This entry covers 16 silicon-doped crystals. Their substitution energy and change in volume per atom were calculated with PBEsol, using VASP.

```
crystal      crystal structure                                                               defect  substitution energy (eV)  change in volume (%)
AlBSb2                   P-4m2                                           Si-doped, cell of 32 atoms                    -0.408                  2.82
NbPO5                   P4/nmm                                           Si-doped, cell of 28 atoms                     1.001                  0.76
AlGa2P3                 P6_3mc                                           Si-doped, cell of 36 atoms                     2.332                  0.60
Al2Ga4As3P3               P3m1                                           Si-doped, cell of 36 atoms                     1.755                  0.42
KNaMg2As2                 Pmm2  Si-doped, −1.5% biaxial strain in the (100) plane, cell of 24 atoms                     2.372                  0.20
AlInBi2                  P-4m2                                           Si-doped, cell of 32 atoms                     0.743                  0.18
InAs               zinc blende                                           Si-doped, cell of 32 atoms                     1.350                 -0.30
BeGeAs2                    R3m                                           Si-doped, cell of 28 atoms                    -0.137                 -0.64
Pd2As                    P-62m                                           Si-doped, cell of 27 atoms                    -1.050                 -0.88
Au2PbP2                   Cmcm                                           Si-doped, cell of 30 atoms                     1.094                 -1.36
Al2SbP                   P-4m2                                           Si-doped, cell of 32 atoms                     0.959                 -1.64
Ir2SbAsS2                 P2_1                                           Si-doped, cell of 24 atoms                     0.208                 -2.01
Al2In2SbAs3                R3m                                           Si-doped, cell of 32 atoms                     0.386                 -2.04
AlGaSbAs                   R3m                                           Si-doped, cell of 28 atoms                     0.590                 -2.11
Cu2ZnSnSe4                 I-4                                           Si-doped, cell of 32 atoms                     1.878                 -2.18
HfO2                  P4_2/nmc                                           Si-doped, cell of 24 atoms                     2.951                 -2.21
```

Knowing the change in volume per atom of a crystal in this table says little about its substitution energy. The highest substitution energy here is 2.951 eV, for Si-doped HfO2. The lowest is -1.050 eV, for Si-doped Pd2As. Split the table into the 5 crystals that contain antimony and the rest. The mean substitution energy is 0.347 eV for the first group and 1.299 eV for the second. All defects here carry no charge. Atoms are exchanged with the pure elements in computing their energies.